## Minimum direct gaps of crystals that contain calcium

For 8 crystals that contain calcium, we calculated the minimum direct gaps with HSE03, using VASP 6.6.1. The results are collected in the following table. The atomic positions and cell shapes were relaxed with PBEsol first. No calculation is involved in the mean atomic mass. It is fixed by the formula.

\begin{tabular}{lrr}
\hline
crystal & mean atomic mass (u) & minimum direct gap (eV) \\
\hline
Ca3SbN (Pm-3m) & 51.20 & 0.924 \\
Sr2CaGa3Sn3H3 (R3) & 65.30 & 1.217 \\
Ca2Zn2SeS3 (P3m1) & 48.26 & 2.356 \\
CaTi2PbO6 (P4/mmm) & 43.90 & 2.527 \\
CaSnPbCl6 (P312) & 64.30 & 3.576 \\
CaS (rock salt) & 36.07 & 4.040 \\
CaTiO3 (R3m) & 27.19 & 4.211 \\
CaF2 (fluorite) & 26.02 & 9.486 \\
\hline
\end{tabular}

Looking at the minimum direct gap column, the values range from 0.924 eV for Ca3SbN up to 9.486 eV for CaF2. The mean atomic mass and the minimum direct gap tend to move in opposite directions: where the mean atomic mass is higher, the minimum direct gap is usually smaller. This does not hold for CaSnPbCl6 and Ca2Zn2SeS3. The mean atomic mass of CaSnPbCl6 is higher (64.30 u against 48.26 u), but its minimum direct gap of 3.576 eV is larger than the 2.356 eV of Ca2Zn2SeS3.